**Table of transverse speed of sound, basal-plane Drude plasma energy and lattice parameter c for crystals of the WC type**

For 8 crystals of the WC type, transverse speed of sound, basal-plane Drude plasma energy and lattice parameter c were calculated with r2SCAN in the unnamed plane-wave code and are given in the table.

| crystal | transverse speed of sound (km/s) | basal-plane Drude plasma energy (eV) | c (Å) |
|---|---|---|---|
| VN | 6.63 | 1.649 | 2.635 |
| WC | 4.36 | 3.152 | 2.836 |
| MoC | 5.43 | 4.363 | 2.818 |
| WP | 3.57 | 5.600 | 3.192 |
| AuRu | 1.88 | 6.326 | 4.645 |
| CuIr | 2.38 | 6.867 | 4.288 |
| MoN | 4.44 | 7.337 | 2.842 |
| WN | 3.36 | 8.376 | 2.889 |

In most pairs of crystals, the one with the higher transverse speed of sound had the smaller lattice parameter c. Against this tendency, WP had a higher transverse speed of sound than WN (3.57 km/s and 3.36 km/s) but a larger lattice parameter c (3.192 Å and 2.889 Å). At the top of the range in transverse speed of sound stood VN with 6.63 km/s, and at the bottom AuRu with 1.88 km/s.